Density and band gap across crystals of three elements

Below are the density and band gap of 8 crystals of three elements. None of these numbers are measured. They come from PBEsol calculations done in VASP 6.6.1. The mean atomic mass column comes from the chemical formula alone, not from the calculations.

```
crystal     structure  mean atomic mass (u)  density (g/cm³)  band gap (eV)
Cs2IBr           R-3m                 118.2             3.84           3.91
CaSiH6          Fm-3m                   9.3             1.17           2.21
BAsI6              Cm                 105.9             3.43           1.03
K2AuH3             Cm                  46.4             4.46           0.87
Ga15InAs16      I-43m                  73.7             5.33           0.34
InSbSe4            C2                  92.1             5.62           0.00
CdGeAs2         P-4m2                  83.7             5.51           0.00
CuSiBi       P6_3/mmc                 100.2             8.56           0.00
```

The density and the band gap broadly run in opposite directions here. A higher density usually means a smaller band gap, though not in every case. An example that does not fit is Cs2IBr against CaSiH6: 3.84 g/cm³ against 1.17 g/cm³ in density, but 3.91 eV against 2.21 eV in band gap, so the band gap of Cs2IBr is larger.